## Computed mean nearest-neighbour distance and density of states near the Fermi level in films with (11-20) faces that contain mercury

The table lists the mean nearest-neighbour distance and density of states near the Fermi level of 6 films with (11-20) faces that contain mercury, calculated with LDA in CP2K 2026.2.

| crystal | crystal structure | film | mean nearest-neighbour distance (Å) | DOS within 0.2 eV of the Fermi level (states/eV per atom) |
|---|---|---|---|---|
| InHg(11-20) | – | 7 Å, Hg at the surface | 2.95 | 0.477 |
| HgGeSb2(11-20) | R3m | 6.7 Å | 2.64 | 0.593 |
| LaHg2(11-20) | P6/mmm | 12.5 Å | 3.01 | 0.800 |
| La3Cd4Hg2(11-20) | – | 8 Å, Cd at the surface | 3.02 | 0.885 |
| La3Ga4Hg2(11-20) | – | 8 Å, Ga at the surface | 2.97 | 0.902 |
| La3Cu4Hg2(11-20) | – | 8 Å, Cu at the surface | 2.71 | 0.918 |

The density of states near the Fermi level does not follow the mean nearest-neighbour distance in any clear way for these crystals. Among these crystals, the density of states near the Fermi level is highest for La3Cu4Hg2(11-20) and lowest for InHg(11-20), at 0.918 states/eV per atom and 0.477 states/eV per atom respectively.